The table below lists the ionisation energy, minimum direct gap and mean nearest-neighbour distance of 10 films that contain sulfur, calculated with PBE in GPAW.

```
crystal,crystal structure,film,ionisation energy (eV),minimum direct gap (eV),mean nearest-neighbour distance (Å)
PbS(001),rock salt,18.0 Å,4.473,1.12,2.78
Zn2CdS3(100),I-4m2,7.9 Å,5.968,1.96,2.34
SnPbSeS(11-20),R3m,6.4 Å,4.377,0.86,2.65
Na2SO4(001),Fddd,12.5 Å,6.980,4.74,1.75
ZnCdSeS(11-20),P3m1,6.1 Å,5.934,2.00,2.41
Mg3Te2S(10-10),–,"12 Å, S at the surface",5.679,2.37,2.61
Cd4SeS3(010),Cm,4.2 Å,6.077,2.27,2.49
Rh4Ir2S9(0001),–,"8 Å, Ir at the surface",5.257,0.39,2.28
CdHgS2(110),Pmn2_1,14.6 Å,5.758,0.83,2.52
Cd3TeSeS(010),Imm2,4.4 Å,5.400,1.63,2.58
```

The largest mean nearest-neighbour distance in the table was found for PbS(001), at 2.78 Å. The smallest mean nearest-neighbour distance was that of Na2SO4(001), at 1.75 Å. On the whole, the mean nearest-neighbour distance tended to be smaller where the ionisation energy was higher. Cd4SeS3(010) and Rh4Ir2S9(0001) went against the tendency. The ionisation energy was higher for Cd4SeS3(010) (6.077 eV) than for Rh4Ir2S9(0001) (5.257 eV), while the mean nearest-neighbour distance of Cd4SeS3(010) (2.49 Å) was larger than that of Rh4Ir2S9(0001) (2.28 Å).